This table gives calculated minimum direct gap, effective hole mass and effective electron mass of 6 sheets that contain selenium. The calculations were done with PBEsol+D3(BJ) in GPAW. Structure relaxation had been done beforehand with r2SCAN+D3(BJ).

```
crystal	form	minimum direct gap (eV)	hole mass (mₑ)	electron mass (mₑ)
InSe	single layer	1.6	3.881	0.17
GaSe	3 layers	1.3	2.545	0.13
AlSe	4 layers	2.0	0.868	0.37
GaSb3Te2SeS3	single layer	0.6	0.732	0.30
SiSeS	3 layers	1.1	0.376	0.26
SnSe2	2 layers	1.0	0.323	0.30
```

No crystal in the table exceeds the minimum direct gap of AlSe, 2.0 eV, and none falls below that of GaSb3Te2SeS3, 0.6 eV. In general, the minimum direct gap increases with the effective hole mass, though not in every case. Compare InSe and AlSe. With 3.881 mₑ, the effective hole mass of InSe is larger than the 0.868 mₑ of AlSe, yet its minimum direct gap, 1.6 eV, is smaller than 2.0 eV.